### Crystals that contain oxygen: band gaps

The band gaps listed here for 12 crystals that contain oxygen are calculated values. We obtained them with LAK in VASP. The atomic positions and cell shapes were taken from a prior relaxation with r2SCAN. Keep in mind that the mean atomic mass is fixed by the formula alone and is not a calculated result.

| crystal | structure | mean atomic mass (u) | band gap (eV) |
|---|---|---|---|
| TiRuO3 | R3c | 39.39 | 0.75 |
| Ta2NbVO10 | Pm | 47.55 | 1.96 |
| Ti3TaO8 | Pmmm | 37.71 | 0.00 |
| Ba2TaBiO6 | R-3 | 76.06 | 3.17 |
| ScAsO4 | I-4 | 30.65 | 5.09 |
| ZrHf2GeO8 | Cmmm | 54.07 | 3.21 |
| ZrNbO4 | P-4m2 | 41.35 | 0.00 |
| HfTi7O16 | P1 | 32.06 | 2.97 |
| MnPdO2 | R-3m | 48.34 | 0.00 |
| Ba2TaSnO6 | P4/mmm | 67.03 | 0.00 |
| CaTi2PbO6 | P4/mmm | 43.90 | 2.54 |
| LiTi2BiO6 | R3 | 40.76 | 3.26 |

Ba2TaBiO6 and ZrHf2GeO8 have nearly the same band gap (3.17 eV and 3.21 eV) but clearly different mean atomic masses: 76.06 u and 54.07 u. Knowing the band gap of a crystal in this table tells you little about its mean atomic mass.